### Results for crystals that contain tantalum: formation energy, density of states near the Fermi level and density

The table lists the formation energy, density of states near the Fermi level and density of 9 crystals that contain tantalum, calculated with PBEsol in VASP 6.6.1.

```
crystal     structure  formation energy (eV/atom)  DOS within 0.2 eV of the Fermi level (states/eV per atom)  density (g/cm³)
TaW              P3m1                        0.34                                                       0.85            17.73
Ta4W3             R3m                        0.33                                                       0.89            17.54
TaSbS5           I4mm                       -0.15                                                       0.42             3.33
TaRuN2       P6_3/mmc                       -0.42                                                       0.73            12.65
TaPt3      Cu3Au type                       -0.55                                                       1.26            20.63
Ta3V3C2N           P3                       -0.72                                                       0.43            11.27
SrTaP2I          Ima2                       -0.75                                                       0.28             5.80
Ti4TaC2N3         R3m                       -1.45                                                       0.37             7.43
Hf2TiTaN4        Cmmm                       -1.74                                                       0.39            12.50
```

The formation energy is highest for TaW and lowest for Hf2TiTaN4, with values of 0.34 eV/atom and -1.74 eV/atom. Crystals with a higher formation energy mostly have a higher density of states near the Fermi level as well. The tendency does not hold for TaW and TaPt3. With a formation energy of 0.34 eV/atom against -0.55 eV/atom, TaW still has a density of states near the Fermi level of 0.85 states/eV per atom, which is lower than the 1.26 states/eV per atom of TaPt3. Likewise, SrTaP2I has a higher formation energy than Hf2TiTaN4 (-0.75 eV/atom against -1.74 eV/atom) but a density of states near the Fermi level that is lower (0.28 states/eV per atom against 0.39 states/eV per atom).